# Summary of band gap and electron affinity across films with (11-20) faces

Below are 7 films with (11-20) faces with their band gap and electron affinity. All values were calculated with HSE06 in VASP. I should mention that the crystal structures were relaxed beforehand with PBEsol, not with the method used here.

| crystal | crystal structure | film | band gap (eV) | electron affinity (eV) |
|---|---|---|---|---|
| Sc2O3(11-20) | R3m | 10.2 Å | 4.865 | 1.300 |
| MgZnHgTe3(11-20) | P3m1 | 9.0 Å | 2.192 | 3.574 |
| Al3In2P5(11-20) | R3m | 8.0 Å | 2.018 | 3.961 |
| Al2GaSb3(11-20) | P3m1 | 6.5 Å | 0.468 | 4.743 |
| SiGe3(11-20) | P3m1 | 7.9 Å, H-capped | 2.099 | 3.013 |
| Sn2TeS(11-20) | R-3m | 8.5 Å | 1.080 | 3.662 |
| Ge(11-20) | P6_3/mmc | 4.0 Å, H-capped | 3.491 | 2.370 |

The table suggests that the band gap tends to be smaller in crystals whose electron affinity is larger, at least as a rule. Take MgZnHgTe3(11-20) and SiGe3(11-20), which do not fit: the electron affinity of MgZnHgTe3(11-20) is larger (3.574 eV, against 3.013 eV for SiGe3(11-20)), whilst its band gap is larger (2.192 eV, against 2.099 eV). Of all the crystals here, Al2GaSb3(11-20) has the largest electron affinity (4.743 eV) and Sc2O3(11-20) the smallest (1.300 eV).